## A table of outward shift of the neighbours and defect formation energy for point defects in crystals that contain indium

We calculated the outward shift of the neighbours and defect formation energy of 9 point defects in crystals that contain indium with SevenNet-l3i5, using SevenNet 0.13.0, and collected the results in the table.

| crystal | crystal structure | defect | mean outward shift of neighbours (Å) | defect formation energy (eV) |
|---|---|---|---|---|
| In2SbAs | P3m1 | Sb-on-As antisite, cell of 36 atoms | 0.118 | 0.194 |
| Al2Ga4InSb7 | R3m | In-on-Ga antisite (site 4 of 4), cell of 42 atoms | 0.143 | 0.022 |
| In4SbP3 | P-43m | P-on-Sb antisite, cell of 32 atoms | −0.189 | −0.193 |
| Al3In3Sb4P2 | P3m1 | P vacancy (next to 4 Al), cell of 35 atoms | −0.029 | 2.799 |
| Al2GaIn3Sb6 | P3m1 | In-on-Sb antisite (next to 4 Al), cell of 36 atoms | 0.044 | 1.248 |
| InBi2SbTe3Se3 | – | Se-on-Te antisite (next to 1 Bi and 2 In), sheet, cell of 20 atoms | −0.033 | −0.315 |
| Sc2GaInO6 | Cm | Ga-on-Sc antisite (site 2 of 2), cell of 30 atoms | −0.026 | 4.084 |
| GdInN2 | R-3m | Gd-on-In antisite, cell of 28 atoms | 0.031 | −3.099 |
| Ac3In | P6_3/mmc | Ac vacancy, cell of 23 atoms | −0.118 | 0.395 |

Compare the defect formation energy and outward shift of the neighbours columns: no clear pattern links them.

The defects are neutral, and their energies are for atoms exchanged with the pure elements.